For 7 crystals that contain oxygen, the net spin moment per atom and maximum atomic orbital moment were calculated with PBEsol+SOC using VASP 6.6.1, and the results are collected in the following table. Before these calculations, the structures were relaxed with a different method, r2SCAN. The mean atomic mass listed in the table is obtained from the formula, not from the calculations.

\begin{tabular}{lrrrr}
\hline
crystal & structure & mean atomic mass (u) & net moment per atom (μB) & max. orbital moment of an atom (μB) \\
\hline
BaNi3O4 & Cmmm & 47 & 0.250 & 0.084 \\
SrCrO2 & P4/mmm & 43 & 0.000 & 0.033 \\
MnPdO2 & R-3m & 48 & 0.773 & 0.021 \\
Mn2AlAgO4 & I-42m & 39 & 1.249 & 0.007 \\
InMoO4 & Cmmm & 46 & 0.166 & 0.040 \\
TiNiO3 & R-3 & 31 & 0.400 & 0.144 \\
NiCu3O4 & Fmmm & 39 & 0.077 & 0.011 \\
\hline
\end{tabular}

No clear relation between the maximum atomic orbital moment and the net spin moment per atom is apparent in this table. The 3 crystals that contain nickel have a mean maximum atomic orbital moment of 0.080 μB, while the mean for the remaining crystals is 0.025 μB. At 0.144 μB, the maximum atomic orbital moment of TiNiO3 is largest among these crystals, and at 0.007 μB, that of Mn2AlAgO4 is smallest.